## Crystals that contain arsenic: density, formation energy, estimated Vickers hardness and mean nearest-neighbour distance

The table lists the density, formation energy, estimated Vickers hardness and mean nearest-neighbour distance of 7 crystals that contain arsenic, calculated with PBEsol in the unnamed plane-wave code.

| crystal | structure | density (g/cm³) | formation energy (eV/atom) | estimated Vickers hardness (GPa) | mean nearest-neighbour distance (Å) |
|---|---|---|---|---|---|
| In4SbAs2P | P3m1 | 5.455 | -0.1310 | 3.60 | 2.63 |
| In2AsP | Pm | 5.207 | -0.1961 | 4.33 | 2.57 |
| Ga2In5As7 | R3m | 5.515 | -0.2063 | 4.33 | 2.56 |
| AlGaIn4As6 | Cm | 5.306 | -0.2469 | 4.53 | 2.51 |
| Al5SbAs4 | Imm2 | 3.849 | -0.3591 | 5.58 | 2.48 |
| Ga2AsP | P3m1 | 4.774 | -0.3446 | 7.25 | 2.39 |
| B6AsN5 | P31m | 4.148 | -0.6977 | 42.61 | 1.62 |

The estimated Vickers hardness is highest for B6AsN5 (42.61 GPa) and lowest for In4SbAs2P (3.60 GPa). Crystals with a higher estimated Vickers hardness mostly have a smaller mean nearest-neighbour distance. The mean estimated Vickers hardness is 4.20 GPa for the 4 crystals that contain indium and 18.48 GPa for the others.